The data cover 18 crystals of space group Pmma. For each one the table gives the density, mean nearest-neighbour distance and formation energy. We calculated them with PBEsol, using the unnamed code.

```
crystal     density (g/cm³)  mean nearest-neighbour distance (Å)  formation energy (eV/atom)
HfSnO4                 4.92                                 1.97                       -2.42
WMoO6                  5.71                                 1.90                       -2.03
WTeO6                  6.22                                 1.89                       -1.46
LaTiNO2                6.41                                 2.07                       -2.77
LaZrNO2                6.48                                 2.14                       -2.71
TiCu                   6.77                                 2.61                       -0.09
NbPdSi2                7.21                                 2.53                       -0.52
TiWO4                  7.28                                 1.92                       -2.47
ThLaZn4                8.36                                 2.79                       -0.29
LaHfNO2                8.68                                 2.14                       -2.77
ZnCu                   8.70                                 2.53                       -0.10
FeNi                   8.83                                 2.46                       -0.02
TaNbP2                 8.87                                 2.52                       -0.65
Nb2Co2CuAg             9.53                                 2.49                        0.19
NiMo                  10.11                                 2.57                       -0.04
AgMo                  10.71                                 2.66                        0.48
ThErAu2               13.50                                 2.99                       -0.76
CuW                   15.12                                 2.61                        0.34
```

The table shows a trend. Where the formation energy is higher, the density is mostly higher. WTeO6 is an exception. Its formation energy is higher than that of LaHfNO2 (-1.46 eV/atom against -2.77 eV/atom). Yet its density is lower: 6.22 g/cm³ against 8.68 g/cm³. Series with one element going down a group: LaTiNO2 -2.77 eV/atom, LaZrNO2 -2.71 eV/atom, LaHfNO2 -2.77 eV/atom. The formation energy neither rises nor falls all the way. For the 7 crystals that contain oxygen, the formation energy averages -2.38 eV/atom. For the remaining crystals it averages -0.13 eV/atom.